## Computed effective hole mass, minimum direct gap, mean nearest-neighbour distance and energy above the bulk for single layers

For 13 single layers, the effective hole mass, minimum direct gap, mean nearest-neighbour distance and energy above the bulk were calculated in GPAW with PBE+D3(BJ), and the table collects the results.

| crystal | hole mass (mₑ) | minimum direct gap (eV) | mean nearest-neighbour distance (Å) | energy above the bulk (J/m²) |
|---|---|---|---|---|
| W3Se2S4 | 0.453 | 1.854 | 2.4367 | 0.568 |
| WS2 | 0.419 | 1.926 | 2.4109 | 0.549 |
| Sc2BiSbTe2Se4 | 0.410 | 1.404 | 2.7995 | 0.547 |
| Sn3PbO4 | 4.441 | 2.775 | 2.2133 | 0.542 |
| Mo4Se5S3 | 0.643 | 1.597 | 2.4526 | 0.533 |
| PtSnSeS3 | 0.491 | 1.594 | 2.4470 | 0.432 |
| ZnSnSe2 | 0.234 | 1.332 | 2.5627 | 0.361 |
| Zn2PI | 0.182 | 1.182 | 2.4084 | 0.324 |
| AlGaIn2Te2Se2 | 0.237 | 1.225 | 2.5831 | 0.309 |
| GaIn5Se5S | 3.334 | 1.793 | 2.5796 | 0.301 |
| Ga2Te2ICl | 0.384 | 1.841 | 2.4770 | 0.248 |
| BiSbI6 | 1.620 | 2.467 | 3.0455 | 0.199 |
| YCl3 | 1.604 | 4.984 | 2.6399 | 0.155 |

For effective hole mass, the extremes were Sn3PbO4 at 4.441 mₑ and Zn2PI at 0.182 mₑ. Where the effective hole mass was larger, the minimum direct gap was usually larger too. Mo4Se5S3 and WS2 went against this. Mo4Se5S3 had the larger effective hole mass, 0.643 mₑ against 0.419 mₑ, but its minimum direct gap, 1.597 eV, was smaller than the 1.926 eV of WS2.